## Point defects in crystals that contain silicon: change in volume per atom and distance to the site's neighbours

We run PBEsol calculations in GPAW on 8 point defects in crystals that contain silicon and collect their change in volume per atom and distance to the site's neighbours in the table below.

```
crystal   crystal structure                                           defect  change in volume (%)  mean distance to neighbours (Å)
Si3GeSn2               P3m1                                           25% Bi                   3.4                             2.82
Si2Sn                  F222  25% Bi, +1.6% biaxial strain in the (110) plane                   0.9                             2.70
TaMnSi                P-62m                       As-doped, cell of 27 atoms                   0.5                             2.47
SiGe6                    Cm                       Al-doped, cell of 28 atoms                   0.4                             2.46
TiNbSi4                F222                        W-doped, cell of 36 atoms                  -0.7                             2.67
ZrSiSe               P4/nmm                        S-doped, cell of 24 atoms                  -0.9                             2.66
SiGeSn2                 R3m                       Ga-doped, cell of 28 atoms                  -2.1                             2.46
Si4Ge5Sn                 Cm                        B-doped, cell of 30 atoms                  -2.9                             2.13
```

- Of all these crystals, B-doped Si4Ge5Sn shows the smallest change in volume per atom at -2.9 %, while Si3GeSn2 with 25% Bi reaches 3.4 %, the largest change in volume per atom here.
- Change in volume per atom and distance to the site's neighbours tend to move together here: a larger change in volume per atom usually comes with a larger distance to the site's neighbours.
- Compare As-doped TaMnSi with W-doped TiNbSi4. With 0.5 % against -0.7 %, As-doped TaMnSi has the larger change in volume per atom, yet its distance to the site's neighbours of 2.47 Å comes out smaller than the 2.67 Å we find for W-doped TiNbSi4.